Crystals that contain tellurium: band gaps

I run PBEsol calculations in GPAW for 10 crystals that contain tellurium, and the table shows the resulting band gaps. I include the mean atomic mass for comparison, but it comes straight from the formula, not from the calculations.

```
crystal               mean atomic mass (u)  band gap (eV)
MgZn7Te8 (Pm)                           94           1.28
InSb2AsTe4Se2 (Imm2)                   110           0.00
GeTe (P4/nmm)                          100           0.18
Cu3TeSe (Pmm2)                          79           0.00
Mn3TlTe3 (P6_3/m)                      107           0.00
GaInGeTe4 (I-4m2)                      110           0.00
Be6TeS5 (Cm)                            28           3.28
Ge3Te2Se (P-3m1)                        92           0.19
PtMoTe4 (P-3m1)                        134           0.00
Sc2GeTe2Se2 (Imm2)                      82           0.24
```

On the whole, the mean atomic mass falls as the band gap rises: where the band gap is larger, the mean atomic mass tends to be lower. Against this tendency, MgZn7Te8 has a larger band gap than Cu3TeSe (1.28 eV against 0.00 eV) and yet a higher mean atomic mass (94 u against 79 u).

The calculations do not tell us whether every one of these crystals can be made, and some are known only on paper.